Calculations with SevenNet-l3i5 in SevenNet provide the lattice parameter b and lattice parameter a of 10 crystals of space group Immm that contain carbon, which are set out in the table below. It should be kept in mind that the mean atomic mass is determined by the formula and is not an outcome of the calculations.

```
crystal    b (Å)   a (Å)  mean atomic mass (u)
Hf3CN2     4.569  3.2327                    96
Ti2NbCN2   4.347  3.0583                    38
Hf2TiC3    4.562  3.2261                    73
HfTa2C3    4.524  3.2040                    96
TaNb2C3    4.497  3.1788                    67
Ta2NbV2C5  4.387  3.1068                    62
Nb2CrCN2   4.361  3.0466                    46
Zr2Hf3C5   4.680  3.3112                    78
Zr2HfCN2   4.622  3.2708                    67
ZrTa2C3    4.551  3.2192                    82
```

There is a general tendency for the lattice parameter a to increase along with the lattice parameter b: a larger lattice parameter b usually goes together with a larger lattice parameter a. An exception can be seen in Nb2CrCN2 compared with Ti2NbCN2, since Nb2CrCN2 has a larger lattice parameter b (4.361 Å as opposed to 4.347 Å) but a smaller lattice parameter a (3.0466 Å as opposed to 3.0583 Å). Calculations of this kind cannot show whether all of these crystals can actually be made, and some of them exist only on paper.